# Calculated mean nearest-neighbour distance and density of states near the Fermi level of crystals that contain hafnium

We calculated the mean nearest-neighbour distance and density of states near the Fermi level of 15 crystals that contain hafnium with PBEsol, using Quantum ESPRESSO, and collected the results in the table. The mean atomic mass column needs no calculation of the crystal. The formula fixes it.

```
crystal	structure	mean nearest-neighbour distance (Å)	mean atomic mass (u)	DOS within 0.2 eV of the Fermi level (states/eV per atom)
HfCuF6	P-1	1.99	44.5	0.82
HfTi3N4	Pm-3m	2.15	47.3	0.41
KLaHfNbO6	F-43m	2.17	54.5	0.25
HfTi2NbSi4	Pmmm	2.61	59.9	0.57
HfTiC2	Cmmm	2.17	62.6	0.25
HfTiN2	P-3m1	2.19	63.6	0.40
Hf2TiC3	P-3m1	2.24	73.5	0.15
ZrHf2NbN4	Cmmm	2.24	74.6	0.36
Hf3TiN4	R-3m	2.21	79.9	0.31
HfTa2NbC4	R3m	2.23	85.2	0.29
Hf3NbN4	C2/m	2.21	85.6	0.32
HfV2	cubic Laves	2.70	93.5	2.12
HfTi	R-3m	2.99	113.2	1.62
CaHfAg2Sn4	P4/mmm	3.08	113.6	0.42
HfTiW2Mo2	Imm2	2.77	131.0	0.49
```

Compare the mean nearest-neighbour distance and mean atomic mass columns: a larger mean nearest-neighbour distance tends to go with a higher mean atomic mass. Not every pair follows this. For HfTi2NbSi4 and Hf3TiN4 the mean nearest-neighbour distance is 2.61 Å and 2.21 Å, and the mean atomic mass is 59.9 u and 79.9 u, so HfTi2NbSi4 has the larger mean nearest-neighbour distance but the lower mean atomic mass. The same happens with Hf2TiC3 and Hf3NbN4: the mean nearest-neighbour distance of Hf2TiC3 is larger (2.24 Å against 2.21 Å), but its mean atomic mass of 73.5 u is lower than the 85.6 u of Hf3NbN4. Start with the extremes: the mean nearest-neighbour distance is largest for CaHfAg2Sn4, at 3.08 Å, and smallest for HfCuF6, at 1.99 Å.